Effective hole mass, minimum direct gap and effective electron mass of crystals of two elements

The table below collects the effective hole mass, minimum direct gap and effective electron mass for 10 crystals of two elements, computed with PBE in GPAW 26.7.0. For the structures, we used ones already relaxed with PBEsol, a separate method from the one used here. Mean atomic mass is different: there is no calculation behind it, just the chemical formula.

```
crystal            hole mass (mₑ)  minimum direct gap (eV)  electron mass (mₑ)  mean atomic mass (u)
InP (wurtzite)               0.16                      0.7                 0.1                 72.90
BeTe (wurtzite)              0.34                      3.0                 0.2                 68.31
SnC (P3m1)                   0.21                      0.9                 0.1                 65.36
SiSe2 (C2)                   1.20                      1.6                 0.5                 62.01
ZnO (zinc blende)            0.38                      0.7                 0.1                 40.69
GeF2 (P2_12_12_1)            1.70                      4.3                 1.0                 36.88
AlP (wurtzite)               0.45                      2.4                 0.3                 28.98
LiCl (rock salt)             1.34                      6.5                 0.5                 21.20
BP (zinc blende)             0.28                      3.5                 0.3                 20.89
BeO (wurtzite)               0.90                      7.6                 0.6                 12.51
```

On the whole, effective electron mass and minimum direct gap go up together, in the sense that crystals whose effective electron mass is larger mostly have a larger minimum direct gap. One exception is SiSe2 against BeTe: SiSe2 has the larger effective electron mass (0.5 mₑ against 0.2 mₑ), yet its minimum direct gap is smaller, 1.6 eV against 3.0 eV.